### Sheets that contain indium: minimum direct gap and electron affinity

Here are 6 sheets that contain indium with their minimum direct gap and electron affinity, all calculated with PBE+D3 in VASP. The structures come from an earlier relaxation with PBE+D3(BJ), not with the method used here.

```
crystal,form,minimum direct gap (eV),electron affinity (eV)
InTe,"parallel, Te over Te",1.30,3.9
GaInSeS,single layer,1.36,4.5
In3Se2S,2 layers,1.25,4.6
InSe,3 layers,0.88,4.7
InCuP2Se6,2 layers,0.81,4.8
LiInI2Br2,2 layers,1.65,5.1
```

The electron affinity is largest for LiInI2Br2, at 5.1 eV, and smallest for InTe, at 3.9 eV. Between the minimum direct gap and the electron affinity, this table shows no clear relation.